Shear modulus and density computed for a set of crystals of space group C2/m

We ran PET-MAD-S 1.6 calculations in UPET on 8 crystals of space group C2/m and collected their shear modulus and density in the table below.

| crystal | shear modulus (GPa) | density (g/cm³) |
|---|---|---|
| CaMg2AsN | 41.7 | 2.76 |
| La5AsN4 | 51.4 | 6.81 |
| YScAlN3 | 67.5 | 4.85 |
| AlCdIr4B4 | 74.7 | 13.30 |
| ZrNb3N4 | 103.9 | 7.90 |
| Nb3CN2 | 125.2 | 8.02 |
| TiWSi4 | 133.0 | 7.01 |
| ZrTa5C6 | 146.6 | 12.96 |

The highest density belongs to AlCdIr4B4, with 13.30 g/cm³, and the lowest density to CaMg2AsN, with 2.76 g/cm³. There is a rough trend in the table: a higher density mostly comes with a higher shear modulus. Take AlCdIr4B4 (density 13.30 g/cm³, shear modulus 74.7 GPa) and TiWSi4 (density 7.01 g/cm³, shear modulus 133.0 GPa). The first has the higher density, but its shear modulus is lower, which goes against the trend.